Below are 10 nitrogen-doped crystals. For each one, GPAW calculations at the PBEsol level give the distance to the site's neighbours, maximum gap near the Fermi level and substitution energy shown.

```
crystal,crystal structure,defect,mean distance to neighbours (Å),max. gap near the Fermi level (eV),substitution energy (eV)
Cd2SeS,R3m,"N-doped, cell of 28 atoms",2.1519,0.515,3.632
La2O3,P6/mmm,"N-doped, +2% biaxial strain in the (0001) plane, cell of 30 atoms",2.5175,0.759,5.402
TiSi3O8,Immm,"N-doped, cell of 36 atoms",1.8619,0.767,4.831
GeO2,Pnnm,"N-doped, −1% biaxial strain in the (100) plane, cell of 24 atoms",1.9128,0.835,4.365
Al2CS,R3m,"N-doped, cell of 28 atoms",1.9793,0.977,-1.990
Al4C3,R-3m,"N-doped, +1.5% biaxial strain in the (0001) plane, cell of 28 atoms",2.0541,1.393,-1.627
GeC,P3m1,"N-doped, cell of 30 atoms",2.0130,1.655,0.191
ScAlCu2O4,P-3m1,"N-doped, cell of 32 atoms",1.7724,1.788,4.649
SiC,wurtzite,"N-doped, cell of 36 atoms",1.9117,2.240,0.191
LaP3O9,C222_1,"N-doped, cell of 26 atoms",1.6136,3.993,5.260
```

In general, a larger maximum gap near the Fermi level goes with a smaller distance to the site's neighbours in this table. N-doped GeC does not fit this tendency: its maximum gap near the Fermi level is larger than that of N-doped TiSi3O8 (1.655 eV against 0.767 eV), yet its distance to the site's neighbours is larger, 2.0130 Å against 1.8619 Å. The maximum gap near the Fermi level is 0.759 eV for N-doped La2O3 and 0.767 eV for N-doped TiSi3O8, almost equal. The distance to the site's neighbours, however, is 2.5175 Å for N-doped La2O3 and 1.8619 Å for N-doped TiSi3O8.